### Calculated density, band gap and volume per atom of crystals of space group P-31m

The table below lists the density, band gap and volume per atom of 14 crystals of space group P-31m, all calculated with LDA in CP2K.

```
crystal      density (g/cm³)  band gap (eV)  volume per atom (Å³)
Mn2FeC6N6                2.9          1.532                12.400
Si6O                     3.3          0.000                13.379
NiP2O6                   4.9          1.032                 8.161
Mg5ZnTe6                 5.2          0.000                25.343
SbI3                     5.3          1.608                39.116
MgZnTe2                  5.9          0.000                24.269
NiAs2O6                  6.0          0.786                 9.398
BiI3                     6.0          1.965                40.607
CdAs2O6                  6.1          2.124                10.918
NiSb2O6                  6.6          0.214                11.055
MgZn5Te6                 6.7          0.000                23.121
HgAs2O6                  7.3          0.734                11.279
Zr10AlGaSn6              7.8          0.000                20.340
Zr10SiSb6As              8.0          0.000                20.086
```

In this set of crystals, knowing the band gap tells us little about the density. Consider NiP2O6 1.032 eV, NiAs2O6 0.786 eV, NiSb2O6 0.214 eV. Here one element moves down its group while the rest stays the same, and the band gap drops with every step. If we split the table, the 3 crystals that contain magnesium come to a mean band gap of 0.000 eV, and the remaining ones to 0.909 eV.

The calculations use LDA, which usually gives slightly smaller volumes than measured and therefore slightly higher densities.